This table collects calculated minimum direct gaps for 7 crystals of space group I-4, obtained with LDA as implemented in CP2K. Geometries come from an earlier relaxation with PBE. The mean atomic mass is not a result of the calculations but follows directly from the formula.

| crystal | mean atomic mass (u) | minimum direct gap (eV) |
|---|---|---|
| Zr2SiGeO8 | 34.3 | 3.983 |
| Mg2SiSnN4 | 31.4 | 2.505 |
| K2CdSiSe4 | 66.8 | 1.775 |
| CrAgMoBiO8 | 49.4 | 1.385 |
| ZnIn2Se4 | 87.3 | 0.754 |
| In2CdSe4 | 94.0 | 0.739 |
| In2HgSe4 | 106.6 | 0.444 |

There is a tendency for the minimum direct gap to be smaller where the mean atomic mass is higher. For Zr2SiGeO8 and Mg2SiSnN4, the tendency is reversed. Although Zr2SiGeO8 has the higher mean atomic mass (34.3 u against 31.4 u), its minimum direct gap of 3.983 eV is larger than that of Mg2SiSnN4, 2.505 eV. Averaged over the 3 crystals that contain silicon, the minimum direct gap is 2.754 eV, compared with 0.831 eV for the rest. Of all entries, Zr2SiGeO8 has the largest minimum direct gap (3.983 eV) and In2HgSe4 the smallest (0.444 eV).